# Point defects in crystals that contain arsenic compared by change in volume per atom and distance to the site's neighbours

Here we compare 7 point defects in crystals that contain arsenic by their change in volume per atom and distance to the site's neighbours. All values come from calculations with r2SCAN in VASP.

| crystal | crystal structure | defect | change in volume (%) | mean distance to neighbours (Å) |
|---|---|---|---|---|
| In5As4P | Cm | 10% Zn | -2.681 | 2.4478 |
| Al2Ga3As2P3 | Cm | Ni-doped, cell of 30 atoms | -1.282 | 2.2790 |
| GaIn3As4 | R3m | Si-doped, cell of 32 atoms | 0.354 | 2.4746 |
| Al5As3P2 | I-4m2 | Ge-doped, cell of 30 atoms | 0.412 | 2.5095 |
| Al3AsPN | P3m1 | Se-doped, cell of 48 atoms | 0.422 | 2.4980 |
| AlIn3As2P2 | Pmm2 | Si-doped, cell of 32 atoms | 0.472 | 2.5518 |
| In4SbAsP2 | R3m | 6.25% Sn | 0.879 | 2.6977 |

In most cases, a crystal with a larger distance to the site's neighbours also shows a larger change in volume per atom. Compare In5As4P with 10% Zn with Ni-doped Al2Ga3As2P3: the distance to the site's neighbours is 2.4478 Å for In5As4P with 10% Zn and 2.2790 Å for Ni-doped Al2Ga3As2P3, while the change in volume per atom is -2.681 % and -1.282 %. So the crystal with the larger distance to the site's neighbours here has the smaller change in volume per atom. The change in volume per atom ranges from -2.681 % for In5As4P with 10% Zn to 0.879 % for In4SbAsP2 with 6.25% Sn.